In the following table you will find 6 crystals of space group R3 together with their density, formation energy and mean nearest-neighbour distance. All of these numbers were calculated with PET-OMat-S in UPET.

| crystal | density (g/cm³) | formation energy (eV/atom) | mean nearest-neighbour distance (Å) |
|---|---|---|---|
| Si5Ge7 | 4.0 | 0.02 | 2.41 |
| NbV3W2C3 | 9.9 | −0.38 | 2.07 |
| CrPt3Si4 | 11.2 | −0.41 | 2.49 |
| Si11C | 2.4 | 0.09 | 2.17 |
| Al4NiPt3 | 10.9 | −0.95 | 2.53 |
| AlGaIn2Se6 | 5.5 | −0.51 | 2.61 |

As a tendency, the mean nearest-neighbour distance falls as the formation energy rises in this table. Compare Si5Ge7 with NbV3W2C3. Although Si5Ge7 has the higher formation energy, 0.02 eV/atom against −0.38 eV/atom, its mean nearest-neighbour distance of 2.41 Å is larger than that of NbV3W2C3, 2.07 Å. The largest mean nearest-neighbour distance in the table belongs to AlGaIn2Se6, at 2.61 Å, and the smallest to NbV3W2C3, at 2.07 Å.